The table lists the minimum optical phonon frequency and elastic constant C12 of 10 crystals of space group P6_3/mmc that contain carbon, calculated with r2SCAN in the unnamed plane-wave code.

| crystal | min. optical phonon at Γ (cm⁻¹) | C12 (GPa) |
|---|---|---|
| Zr2SnC | 68 | 69 |
| Zr2HfC | 47 | 82 |
| C | 541 | 94 |
| Zr2RuC | 55 | 94 |
| Nb2GaC | 83 | 95 |
| Al2GeC | 61 | 96 |
| Nb2SnC | 76 | 99 |
| Ga2CS | −34 | 111 |
| V4SiC3 | 77 | 158 |
| Ta4SiC3 | 54 | 197 |

The elastic constant C12 ranges from 69 GPa for Zr2SnC to 197 GPa for Ta4SiC3. The elastic constant C12 and the minimum optical phonon frequency show no clear relation in this table.

Imaginary phonon frequencies are listed as negative numbers in this table. Any such entry means the structure is not stable in its current form.